Computed change in volume per atom and distance to the site's neighbours for lanthanum-doped crystals

The following table gives the change in volume per atom and distance to the site's neighbours for 10 lanthanum-doped crystals. Every entry is the result of a MACE-MPA-0 calculation performed with MACE.

\begin{tabular}{lrrrr}
\hline
crystal & crystal structure & defect & change in volume (\%) & mean distance to neighbours (Å) \\
\hline
BaAu5 & P6/mmm & La-doped, cell of 36 atoms & -0.9 & 3.5532 \\
Th5Bi3 & P6\_3/mcm & La-doped, cell of 32 atoms & 0.3 & 3.3485 \\
ThOs2B2 & Fddd & La-doped, cell of 30 atoms & 0.2 & 3.0322 \\
Ti & hcp & La-doped, cell of 36 atoms & 1.3 & 2.9958 \\
Nb & bcc & La-doped, cell of 32 atoms & 1.2 & 2.9466 \\
Ba3ZrSn2O9 & P4/mmm & La-doped, cell of 30 atoms & -0.8 & 2.9043 \\
CaH2 & Pnma & La-doped, cell of 24 atoms & 2.8 & 2.4225 \\
ZrO2 & Ccce & La-doped, +1.5\% biaxial strain in the (110) plane, cell of 24 atoms & 2.5 & 2.4030 \\
CdO & wurtzite & La-doped, cell of 36 atoms & 0.9 & 2.3097 \\
MgZnO2 & P3m1 & La-doped, cell of 32 atoms & 5.7 & 2.2572 \\
\hline
\end{tabular}

- Of the crystals in the table, La-doped BaAu5 has the largest distance to the site's neighbours, 3.5532 Å, and La-doped MgZnO2 the smallest, 2.2572 Å.
- On the whole, crystals with a larger distance to the site's neighbours have a smaller change in volume per atom, although there are exceptions.
- A counterexample: La-doped Th5Bi3 (distance to the site's neighbours 3.3485 Å, change in volume per atom 0.3 %) and La-doped Ba3ZrSn2O9 (distance to the site's neighbours 2.9043 Å, change in volume per atom -0.8 %). The distance to the site's neighbours of La-doped Th5Bi3 is larger, yet its change in volume per atom is larger.
- La-doped Ti and La-doped CdO also run against the tendency: the distance to the site's neighbours is 2.9958 Å for La-doped Ti and 2.3097 Å for La-doped CdO, yet the change in volume per atom is 1.3 % for La-doped Ti and 0.9 % for La-doped CdO, so the change in volume per atom of La-doped Ti is larger.